### The band gaps of crystals of space group P3m1 that contain carbon

For 8 crystals of space group P3m1 that contain carbon, we calculated the band gaps with LDA in SIESTA, and the results are listed in the table. Keep in mind that the structures were not relaxed with the same method: the relaxation was done with PBE. One column is not a result of the calculations at all: the mean atomic mass is given by the formula.

```
crystal,band gap (eV),mean atomic mass (u)
TiSi2C3,0.890,23
Si4GeC5,1.427,25
ZrSi2C3,0.763,31
Si2GeC,0.000,35
NbSiC2,0.000,36
HfSi2C3,0.878,45
TiNb3SiC3,0.000,49
Ti2TaCN2,0.000,53
```

Consider TiSi2C3 0.890 eV, ZrSi2C3 0.763 eV, HfSi2C3 0.878 eV. One element moves down its group each time, yet the band gap does not change in one direction only. A higher mean atomic mass usually goes with a smaller band gap in this table. This is a tendency, and it has exceptions. A counterexample is HfSi2C3, which has a higher mean atomic mass than Si2GeC (45 u against 35 u) and still a band gap that is larger (0.878 eV against 0.000 eV).